**Calculated transverse speed of sound, formation energy, density of states near the Fermi level and bulk modulus of crystals that contain zirconium**

Here are 10 crystals that contain zirconium, each with its transverse speed of sound, formation energy, density of states near the Fermi level and bulk modulus as calculated with PBE in CP2K 2026.2.

| crystal | structure | transverse speed of sound (km/s) | formation energy (eV/atom) | DOS within 0.2 eV of the Fermi level (states/eV per atom) | bulk modulus (GPa) |
|---|---|---|---|---|---|
| ZrSiGe2 | Amm2 | 2.63 | -0.0824 | 0.5 | 82.5 |
| ZrHg3 | Cu3Au type | 1.42 | -0.0833 | 0.9 | 83.7 |
| ZrZn3 | Fm-3m | 1.89 | -0.1486 | 0.3 | 93.8 |
| ZrZn3 | Cu3Au type | 2.51 | -0.2582 | 0.7 | 93.8 |
| ZrZn2Al | P4/mmm | 3.32 | -0.4035 | 0.3 | 98.8 |
| ZrGe | rock salt | 2.66 | -0.7602 | 0.3 | 110.0 |
| ZrTaGe2 | Pmmm | 2.50 | -0.2867 | 0.5 | 130.1 |
| ZrRu | CsCl type | 2.96 | -0.6489 | 0.3 | 186.6 |
| ZrSiCN | P4/mmm | 5.28 | -0.3463 | 0.2 | 206.9 |
| ZrTaC2 | P4/mmm | 4.47 | -0.8279 | 0.3 | 278.1 |

By bulk modulus, ZrTaC2 comes out on top with 278.1 GPa and ZrSiGe2 at the bottom with 82.5 GPa. On the whole, the bulk modulus drops as the formation energy rises, though not in every case. Compare ZrSiCN and ZrGe. The formation energy is -0.3463 eV/atom for ZrSiCN and -0.7602 eV/atom for ZrGe, so ZrSiCN has the higher formation energy. Still, its bulk modulus of 206.9 GPa is higher than the 110.0 GPa of ZrGe. In the table, 3 crystals contain zinc. Their mean bulk modulus is 95.5 GPa, compared with 154.0 GPa for the rest.